Crystals of space group Amm2: minimum optical phonon frequency and volume per atom

This table contains minimum optical phonon frequency and volume per atom of 11 crystals of space group Amm2. The values come from PET-OMAD-S calculations run in UPET 0.3.1.

```json
[
  {"crystal": "Mo2Si3Ge", "min. optical phonon at Γ (cm⁻¹)": 181.91, "volume per atom (Å³)": 13.652},
  {"crystal": "NbWSi3Ge", "min. optical phonon at Γ (cm⁻¹)": 154.30, "volume per atom (Å³)": 14.245},
  {"crystal": "TiNbCu4", "min. optical phonon at Γ (cm⁻¹)": 101.63, "volume per atom (Å³)": 13.190},
  {"crystal": "ZrHf3As3C", "min. optical phonon at Γ (cm⁻¹)": 67.68, "volume per atom (Å³)": 17.620},
  {"crystal": "Al4SbP3", "min. optical phonon at Γ (cm⁻¹)": 57.74, "volume per atom (Å³)": 22.380},
  {"crystal": "NaAgCl2", "min. optical phonon at Γ (cm⁻¹)": 28.62, "volume per atom (Å³)": 22.033},
  {"crystal": "Ta3VSe10", "min. optical phonon at Γ (cm⁻¹)": -38.60, "volume per atom (Å³)": 31.708},
  {"crystal": "CuSbS2", "min. optical phonon at Γ (cm⁻¹)": -79.50, "volume per atom (Å³)": 18.440},
  {"crystal": "Al2B2SbN3", "min. optical phonon at Γ (cm⁻¹)": -148.27, "volume per atom (Å³)": 14.152},
  {"crystal": "Al3B3AsN5", "min. optical phonon at Γ (cm⁻¹)": -259.64, "volume per atom (Å³)": 11.393},
  {"crystal": "Ga2In3BN6", "min. optical phonon at Γ (cm⁻¹)": -696.11, "volume per atom (Å³)": 10.948}
]
```

Mo2Si3Ge has the highest minimum optical phonon frequency, at 181.91 cm⁻¹. Ga2In3BN6 has the lowest, at −696.11 cm⁻¹. In this table, minimum optical phonon frequency and volume per atom appear unrelated. Mean minimum optical phonon frequency: −368.01 cm⁻¹ for the 3 crystals that contain boron, 59.22 cm⁻¹ for the remaining ones. The phonon table lists imaginary frequencies as negative numbers. Any such entry indicates that the structure, in this form, is not stable.